**Table of maximum atomic spin moment and density of states near the Fermi level for crystals of two elements**

For 14 crystals of two elements, this entry gives maximum atomic spin moment and density of states near the Fermi level as obtained from PBE calculations in VASP.

| crystal | structure | max. spin moment of an atom (μB) | DOS within 0.2 eV of the Fermi level (states/eV per atom) |
|---|---|---|---|
| Ni3Pt | P-6m2 | 0.736 | 2.1 |
| Ni5Au2 | C2/m | 0.552 | 1.7 |
| Ni3Pd | Pmmm | 0.731 | 1.7 |
| Co2Rh | CdI2 type | 1.817 | 1.2 |
| Co3Ru | P-6m2 | 1.715 | 1.2 |
| AlFe | CsCl type | 0.734 | 1.1 |
| VPt3 | I4/mmm | 0.705 | 0.9 |
| Fe2O3 | R-3c | 0.945 | 0.8 |
| Fe2B | I4/mcm | 1.912 | 0.8 |
| Co2Te3 | R-3 | 0.814 | 0.7 |
| MnGa | P4/mmm | 2.543 | 0.5 |
| CrF2 | P4_2/mnm | 3.647 | 0.5 |
| Mn4H5 | P-42m | 2.986 | 0.5 |
| MnO2 | fluorite | 3.207 | 0.3 |

Crystals with a higher density of states near the Fermi level tend to have a smaller maximum atomic spin moment. Ni3Pt runs against this tendency: its density of states near the Fermi level of 2.1 states/eV per atom is higher than that of VPt3 (0.9 states/eV per atom), yet its maximum atomic spin moment, 0.736 μB, is larger than the 0.705 μB of VPt3. Averaged over the 3 crystals that contain nickel, the density of states near the Fermi level is 1.8 states/eV per atom, against 0.8 states/eV per atom for the rest.